Below are minimum direct gaps of 11 crystals that contain hafnium. None of the values is measured. They were computed in ABINIT with LDA. Structure relaxation used a different method: PBEsol. The mean atomic mass column needs no calculation. The formula alone fixes it.

```
crystal             mean atomic mass (u)  minimum direct gap (eV)
Mg2HfTiO6 (Fm-3m)                     37                      1.2
Sr2HfTiO6 (Pmm2)                      50                      2.8
HfGeO4 (Pmmn)                         53                      1.1
BaNaHfNbO6 (F-43m)                    53                      2.4
ZrHfO4 (Pmmn)                         56                      4.2
ZrHf3O8 (Pmm2)                        63                      4.5
BaCaHf2O6 (Pm)                        63                      3.7
HfWO5 (Pmm2)                          63                      0.2
CaHf2PbO6 (P4mm)                      70                      3.5
HfTiPb2O6 (P4/mmm)                    74                      1.6
HfTiPb2O6 (P4mm)                      74                      2.8
```

There is no clear pattern between the minimum direct gap and the mean atomic mass in this data. The results do not establish that every crystal can be made. Some exist only on paper.